### Point defects in crystals that contain indium: distance to the site's neighbours and change in volume per atom

The distance to the site's neighbours and change in volume per atom were calculated for 8 point defects in crystals that contain indium. The method is SevenNet-0. The program is SevenNet.

```
crystal	crystal structure	defect	mean distance to neighbours (Å)	change in volume (%)
La2InRu6Si3	Pmm2	Sr-doped, cell of 24 atoms	3.4935	-1.02
AlInS3	R32	Zn-doped, cell of 30 atoms	2.7720	1.49
GaInHgTe4	I-4	Ge-doped, cell of 35 atoms	2.7238	-1.09
In4As3P	Pmm2	16.7% S, +3.6% biaxial strain in the (001) plane	2.7029	-0.18
In2Ni3Sb2	Cm	16.7% Co	2.6153	-0.31
AlIn3N4	P3m1	Pb-doped, cell of 32 atoms	2.2458	1.12
GaInCu2O4	P-3m1	Mg-doped, cell of 32 atoms	2.1635	0.99
In2O3	R-3c	Pd-doped, cell of 30 atoms	2.1589	-0.94
```

The distance to the site's neighbours is largest for Sr-doped La2InRu6Si3 (3.4935 Å) and smallest for Pd-doped In2O3 (2.1589 Å). No clear tendency connects the change in volume per atom with the distance to the site's neighbours in these crystals.